The change in volume per atom, maximum gap near the Fermi level and distance to the site's neighbours of point defects in crystals that contain selenium

The table lists the change in volume per atom, maximum gap near the Fermi level and distance to the site's neighbours of 15 point defects in crystals that contain selenium. All values were calculated with LDA in CP2K.

| crystal | crystal structure | defect | change in volume (%) | max. gap near the Fermi level (eV) | mean distance to neighbours (Å) |
|---|---|---|---|---|---|
| Ga2TeSe | R3m | 25% Bi, −1.2% biaxial strain in the (0001) plane | −0.529 | 0.238 | 2.6703 |
| GeSb2Te3Se | Pm | I-doped, cell of 28 atoms | 2.369 | 0.305 | 3.0079 |
| Zn5CdTeSe5 | Cm | 10% Cu | −1.124 | 0.781 | 2.3795 |
| ZnSe | wurtzite | 16.7% Al, +2% biaxial strain in the (0001) plane | −0.938 | 0.945 | 2.4435 |
| K4TeSe | R-3m | 25% I | 5.306 | 1.777 | 3.5844 |
| Zn2TeSe | P-4m2 | Cd-doped, cell of 32 atoms | 1.385 | 0.852 | 2.6757 |
| Zn8Se3S5 | P3m1 | 12.5% Cu | −1.506 | 0.681 | 2.3182 |
| ZnIn2Se4 | I-4 | 10% Cd, +0.75% biaxial strain in the (001) plane | −0.612 | 0.876 | 2.6182 |
| Se | P3_121 | Cl-doped, −2.25% biaxial strain in the (0001) plane, cell of 27 atoms | 0.003 | 0.202 | 2.6406 |
| Sn2SeS3 | P3m1 | 8.33% I | 5.315 | 0.453 | 3.0000 |
| MoTeSe | P-6m2 | 12.5% As | −1.636 | 0.276 | 2.5307 |
| SnSeS | P3m1 | Cl-doped, −1.2% biaxial strain in the (0001) plane, cell of 27 atoms | 1.255 | 0.654 | 2.7656 |
| Ga2SeS | R3m | 12.5% Cd | 0.710 | 0.498 | 2.5000 |
| Al2TeSe | P3m1 | Sb-doped, cell of 32 atoms | −1.412 | 0.572 | 2.6071 |
| MoSe2 | P6_3/mmc | 6.25% P, −3% biaxial strain in the (0001) plane | −2.092 | 0.426 | 2.3742 |

The maximum gap near the Fermi level ranges from 0.202 eV for Cl-doped Se to 1.777 eV for K4TeSe with 25% I. In this table, the change in volume per atom and the maximum gap near the Fermi level show no clear relation. K4TeSe with 25% I and Sn2SeS3 with 8.33% I have nearly the same change in volume per atom, 5.306 % and 5.315 %. Their maximum gap near the Fermi level differs clearly, 1.777 eV against 0.453 eV.